Defect formation energy and gap between filled and empty levels across point defects in crystals that contain selenium

Listed here are 6 point defects in crystals that contain selenium together with their defect formation energy and gap between filled and empty levels, each obtained from a PBE+D3(BJ) calculation in VASP.

| crystal | crystal structure | defect | defect formation energy (eV) | gap between filled and empty levels (eV) |
|---|---|---|---|---|
| Zr2Hf3Se10 | P-3m1 | Hf vacancy (site 1 of 2), cell of 44 atoms | 7.259 | 0.00 |
| AlInSe2 | Cm | Al-on-In antisite (site 1 of 3), cell of 36 atoms | −0.396 | 1.18 |
| Al2SeS | R3m | Se-on-S antisite, cell of 28 atoms | 0.484 | 1.23 |
| WSeS | P-6m2 | Se-on-W antisite (next to 6 Se), cell of 24 atoms | 5.221 | 0.00 |
| Bi5SbTe8Se | Cm | Se-on-Te antisite (site 6 of 8), cell of 30 atoms | −0.180 | 0.16 |
| Al2TeSe | R3m | Al interstitial, cell of 29 atoms | 1.842 | 0.00 |

The gap between filled and empty levels and the defect formation energy largely move against each other, and a lower defect formation energy is found mostly among the crystals whose gap between filled and empty levels is larger. Not every pair follows it, however. For the Se-on-S antisite in Al2SeS the gap between filled and empty levels is 1.23 eV and for the Al-on-In antisite in AlInSe2 it is 1.18 eV, so the Se-on-S antisite in Al2SeS has the larger gap between filled and empty levels, but its defect formation energy of 0.484 eV is higher than the −0.396 eV found for the Al-on-In antisite in AlInSe2. Separating out the 3 crystals that contain aluminium gives a mean gap between filled and empty levels of 0.80 eV for that group and 0.05 eV for the remainder.

Defects here carry no charge, and their energies are taken relative to the pure elements with which atoms are exchanged.